Listed are 8 crystals that contain tantalum together with their minimum direct gaps. The values were calculated in VASP 6.6.1 with r2SCAN+rVV10. The calculations start from structures that had already been relaxed at the PBE+D3(BJ) level. The mean atomic mass is included for reference. It is derived from the composition, not calculated.

| crystal | structure | minimum direct gap (eV) | mean atomic mass (u) |
|---|---|---|---|
| TaGaAs2Br2 | Pm | 0.90 | 93 |
| TaReS4 | Pm | 1.49 | 83 |
| YTaIBr7 | P1 | 1.58 | 96 |
| TaReMo2S8 | Imm2 | 1.62 | 68 |
| YTaBr7Cl | P1 | 1.77 | 86 |
| TaVO5 | P2_1/m | 2.40 | 45 |
| ScTaCl8 | P2 | 2.43 | 51 |
| TaNbMo2O11 | R3m | 2.80 | 43 |

- In general, a larger minimum direct gap goes together with a lower mean atomic mass in this set, although the relation is not strict.
- An exception is YTaIBr7 compared with TaGaAs2Br2: its minimum direct gap is larger, 1.58 eV against 0.90 eV, yet its mean atomic mass, 96 u, is higher than the 93 u of TaGaAs2Br2.
- With 2.80 eV, TaNbMo2O11 shows the largest minimum direct gap of the set, while TaGaAs2Br2, with 0.90 eV, shows the smallest.